## Band gaps computed for a set of crystals of space group Pmn2_1

For 9 crystals of space group Pmn2_1, the band gaps were calculated with RPBE in GPAW 26.7.0 and are given in the table. The structures were not relaxed with the method used here but with PBE. The mean atomic mass column is derived from the formula, not from the calculations.

```
crystal	mean atomic mass (u)	band gap (eV)
Ca2SeSO6	28.72	4.28
Al3AsP2	36.30	1.38
TaNbO5	50.55	2.21
AlNi2As	54.82	0.00
TaNbS5	62.02	0.99
HfWO5	63.19	0.95
NiIrSi2	76.77	0.00
TaNbSe5	95.53	0.69
HfTiNi2Sn2	96.86	0.42
```

- Along the series TaNbO5 2.21 eV, TaNbS5 0.99 eV, TaNbSe5 0.69 eV, each step down the group lowers the band gap.
- Most crystals with a higher mean atomic mass show a smaller band gap.
- Compared with AlNi2As, TaNbSe5 goes against the tendency. Its mean atomic mass is higher (95.53 u against 54.82 u), but its band gap is larger (0.69 eV against 0.00 eV).
- The mean band gap is 2.48 eV for the 3 crystals that contain oxygen and 0.58 eV for the others.

Measured band gaps are usually larger than those calculated with RPBE.